## Computed values for crystals that contain aluminium: longitudinal speed of sound and band gap

For 9 crystals that contain aluminium, the longitudinal speed of sound and band gap were calculated with r2SCAN+D3(BJ), using the unnamed code, and are collected in the table below.

```
crystal             longitudinal speed of sound (km/s)  band gap (eV)
Sc2AlN3 (Immm)                                   10.34           0.86
Sc4AlGaN6 (C2/m)                                  9.49           1.08
GaAlN2 (R-3m)                                     9.44           3.15
AlGa2N3 (Cmc2_1)                                  8.34           3.26
Al4AsP3 (Cm)                                      7.53           1.78
Al2AsP (R3m)                                      6.95           1.65
AlInAsP (P3m1)                                    5.36           1.42
Al3Ga2InAs6 (P31m)                                5.28           1.35
AlInSbAs (P3m1)                                   4.47           0.41
```

The band gap ranges from 0.41 eV for AlInSbAs to 3.26 eV for AlGa2N3. The longitudinal speed of sound does not rise or fall with the band gap in any consistent manner here. Averaged over the 4 crystals that contain gallium, the band gap comes to 2.21 eV, compared with 1.22 eV for the rest.